Computed defect formation energy and gap between filled and empty levels for point defects in crystals that contain phosphorus

For 9 point defects in crystals that contain phosphorus I ran PBE calculations in the unnamed code to get the defect formation energy and gap between filled and empty levels. The values are in the table.

```
crystal	crystal structure	defect	defect formation energy (eV)	gap between filled and empty levels (eV)
Nb6AsP5	C2	As-on-P antisite (site 2 of 3), cell of 36 atoms	0.74	0.000
Al2Ga5As6P	R3m	P interstitial, cell of 43 atoms	2.86	0.000
Ti2AlNi2P	R3m	Ti vacancy (4-fold site), cell of 23 atoms	3.11	0.000
Ga4AsP3	Amm2	P interstitial, cell of 33 atoms	3.31	0.000
Al2GaP3	Cm	Ga vacancy (site 2 of 2), cell of 23 atoms	3.45	0.151
Al2PN	P3m1	Al-on-P antisite, cell of 36 atoms	3.49	0.000
In4AsPO10	P1	O vacancy (site 6 of 10), cell of 31 atoms	4.12	1.618
BP	I-4m2	P-on-B antisite, +1.5% biaxial strain in the (001) plane, cell of 32 atoms	4.20	0.000
TaNbP2O10	P4mm	O vacancy (site 3 of 4), cell of 27 atoms	6.66	0.000
```

- The defect formation energy runs from 0.74 eV for the As-on-P antisite in Nb6AsP5 up to 6.66 eV for the O vacancy in TaNbP2O10.
- I checked whether the defect formation energy tracks the gap between filled and empty levels, and in this set it does not in any clear way.
- I split the table: the 4 crystals that contain arsenic average 2.76 eV in defect formation energy, the remaining ones 4.18 eV.

The defects here are neutral. Their energies refer to exchanging atoms with the pure elements.